### The maximum zone-centre phonon frequency without LO shift, lattice parameter b and longitudinal speed of sound of crystals of space group Pm that contain germanium

For 14 crystals of space group Pm that contain germanium we compute the maximum zone-centre phonon frequency without LO shift, lattice parameter b and longitudinal speed of sound with SevenNet-l3i5, using SevenNet 0.13.0, and collect the results in the table below.

```
crystal	max. phonon at Γ, no LO shift (cm⁻¹)	b (Å)	longitudinal speed of sound (km/s)
CoPt3Ge4	244.12	3.6888	3.84
NiIr3Si3Ge	391.86	3.3051	4.37
Ni2PdPtGe4	238.07	3.6119	4.39
ZrHfGe2O8	841.06	3.6921	4.47
TiNiMo2Ge8	249.25	3.4769	4.59
NiPd3Si3Ge	337.22	3.4438	5.12
Ni3PtSi3Ge	386.77	3.4715	5.16
Si5GeSn2	421.07	4.0824	5.39
Ni6Ir2Si7Ge	400.73	3.4417	5.54
CoNi3Si3Ge	374.49	3.2686	5.93
Ni3RuSi3Ge	392.97	3.2159	5.97
Si2Ge3SnN8	912.08	3.1067	6.98
Si8Ge3C5	888.96	3.0292	7.20
Si3GeSn2N8	954.87	3.1207	7.23
```

Among these crystals, Si3GeSn2N8 has the highest maximum zone-centre phonon frequency without LO shift, 954.87 cm⁻¹, and Ni2PdPtGe4 the lowest, 238.07 cm⁻¹. As a rule, though not without exception, the crystals with the higher maximum zone-centre phonon frequency without LO shift also show the higher longitudinal speed of sound. One exception concerns ZrHfGe2O8 and CoNi3Si3Ge: ZrHfGe2O8 has the higher maximum zone-centre phonon frequency without LO shift, 841.06 cm⁻¹ compared with 374.49 cm⁻¹, but its longitudinal speed of sound, 4.47 km/s, is lower than the 5.93 km/s of CoNi3Si3Ge.